Computed band gap, mean nearest-neighbour distance and work function of films with (11-20) faces that contain antimony

The table lists the band gap, mean nearest-neighbour distance and work function of 6 films with (11-20) faces that contain antimony. I calculated all values with PBE in VASP.

```
crystal             crystal structure                    film  band gap (eV)  mean nearest-neighbour distance (Å)  work function (eV)
FeSb(11-20)                 NiAs type                   8.0 Å           0.00                                 2.56                4.47
Sb(11-20)                        R-3m                  13.1 Å           0.00                                 2.88                4.29
BiSb(11-20)                         –  9 Å, Bi at the surface           0.00                                 2.97                3.85
Cd3Sn3Sb4P2(11-20)                  –   7 Å, P at the surface           0.00                                 2.68                4.80
Pd2BiSb(11-20)                  P-6m2                   4.2 Å           0.00                                 2.66                3.95
Zr2Co2SbP(11-20)                  R3m                   6.3 Å           0.00                                 2.43                3.87
```

The mean nearest-neighbour distance is largest for BiSb(11-20) (2.97 Å) and smallest for Zr2Co2SbP(11-20) (2.43 Å). Knowing the work function of a crystal in this set says little about its mean nearest-neighbour distance.